The elastic constant C33, formation energy and elastic constant C12 of the 9 crystals of space group R32 in the following table are calculated values, obtained with MACE-MPA-0 as implemented in MACE 0.3.16.

| crystal | C33 (GPa) | formation energy (eV/atom) | C12 (GPa) |
|---|---|---|---|
| W2MoN3 | 975 | -0.31 | 358 |
| Nb3Cr3Si2 | 318 | -0.29 | 148 |
| MgGeO3 | 317 | -2.22 | 117 |
| YAl2BO6 | 284 | -2.77 | 232 |
| NdAl2BO6 | 267 | -2.70 | 252 |
| Pt6TeSe5 | 222 | -0.11 | 119 |
| PbGeO3 | 191 | -1.34 | 111 |
| YInO3 | 181 | -2.67 | 126 |
| BaSc2B2O7 | 123 | -3.13 | 53 |

There is a general tendency for the elastic constant C12 to be higher in crystals whose elastic constant C33 is higher. The tendency does not hold for every pair. Nb3Cr3Si2 has the higher elastic constant C33 (318 GPa against 267 GPa for NdAl2BO6), yet its elastic constant C12 of 148 GPa is lower than that of NdAl2BO6, at 252 GPa.